Listed here are the lattice parameter c, formation energy and effective electron mass of 6 crystals of space group I-4 that contain nitrogen. Each value was computed with rev-vdW-DF2 in CP2K.

```
crystal  c (Å)  formation energy (eV/atom)  electron mass (mₑ)
Si5GeN8  6.590                      -0.954               0.713
HfSi5N8  6.610                      -1.151               0.784
ZrSi5N8  6.627                      -1.099               1.011
SiGe5N8  6.780                      -0.236               0.236
HfGe5N8  6.959                      -0.296               0.204
Ge5SnN8  7.058                       0.033               0.168
```

In general, the larger the lattice parameter c, the higher the formation energy. This does not hold for HfSi5N8 and Si5GeN8. HfSi5N8 has the larger lattice parameter c of the two, 6.610 Å against 6.590 Å. Its formation energy of -1.151 eV/atom is lower than the -0.954 eV/atom of Si5GeN8. Of these crystals, Ge5SnN8 has the largest lattice parameter c, at 7.058 Å. Si5GeN8 has the smallest lattice parameter c, at 6.590 Å.